Computed change in volume per atom, distance to the site's neighbours and density of states near the Fermi level for a set of point defects in crystals that contain germanium

We calculated the change in volume per atom, distance to the site's neighbours and density of states near the Fermi level of 7 point defects in crystals that contain germanium with PBEsol in the unnamed plane-wave code. The results are collected in the table below.

```
crystal    crystal structure                      defect  change in volume (%)  mean distance to neighbours (Å)  DOS within 0.4 eV of the Fermi level (states/eV per atom)
Ge2Sn3                    Cm                      25% Si                 -1.25                           2.9000                                                        0.4
CoPtSiGe              Pmc2_1  Ga-doped, cell of 32 atoms                  1.90                           2.6274                                                        0.3
Si5Ge6Pb                P3m1  As-doped, cell of 36 atoms                  0.28                           2.6037                                                        0.2
NiPdGe2               P2_1/m                      25% Ga                 -0.73                           2.5755                                                        0.3
Si4Ge5Sn                 R3m  Ga-doped, cell of 40 atoms                  0.15                           2.4227                                                        0.1
Si2Ge3C                 P3m1  Ga-doped, cell of 54 atoms                  0.00                           2.3272                                                        0.1
Si3Ge3SnC               Pmm2                    16.7% Al                  1.04                           2.1431                                                        0.2
```

The table shows a tendency for the density of states near the Fermi level to increase with the distance to the site's neighbours. Some crystals do not fit this tendency. Compare Ga-doped Si4Ge5Sn and Si3Ge3SnC with 16.7% Al. Ga-doped Si4Ge5Sn has the larger distance to the site's neighbours, 2.4227 Å against 2.1431 Å. Its density of states near the Fermi level, however, is lower: 0.1 states/eV per atom against 0.2 states/eV per atom. The largest distance to the site's neighbours in the table belongs to Ge2Sn3 with 25% Si (2.9000 Å), and the smallest to Si3Ge3SnC with 16.7% Al (2.1431 Å).